### Table of Fermi velocity and density of states near the Fermi level for crystals that contain platinum

The table listed the Fermi velocity and density of states near the Fermi level of 13 crystals that contain platinum, calculated with LDA in Elk. The geometries used here came from an earlier relaxation with r2SCAN.

```
crystal	mean Fermi velocity (×10⁵ m/s)	DOS within 0.2 eV of the Fermi level (states/eV per atom)
In2Pt (antifluorite)	11.16	0.4
Cd2Pt (antifluorite)	10.52	0.3
ZnPtTeSe (P4/mmm)	9.53	0.4
PtPb2 (fluorite)	8.65	0.5
PtTe (NiAs type)	6.58	0.6
ZrPt (CsCl type)	5.42	1.0
PtO2 (fluorite)	4.89	0.5
NbPt (Pmma)	4.20	0.8
PtMo (Pmma)	3.67	0.8
CuPt2 (I4/mmm)	3.50	1.2
TiPt (R-3m)	3.34	1.3
TiPt (Pmma)	3.30	1.0
CuPt (CsCl type)	2.89	1.3
```

The table showed a tendency for crystals of higher density of states near the Fermi level to have a lower Fermi velocity. The tendency did not hold for ZrPt and NbPt. With a higher density of states near the Fermi level (1.0 states/eV per atom against 0.8 states/eV per atom), ZrPt nevertheless had the higher Fermi velocity of the two (5.42 ×10⁵ m/s against 4.20 ×10⁵ m/s). Of the crystals listed, In2Pt had the highest Fermi velocity, 11.16 ×10⁵ m/s, and CuPt had the lowest Fermi velocity, 2.89 ×10⁵ m/s.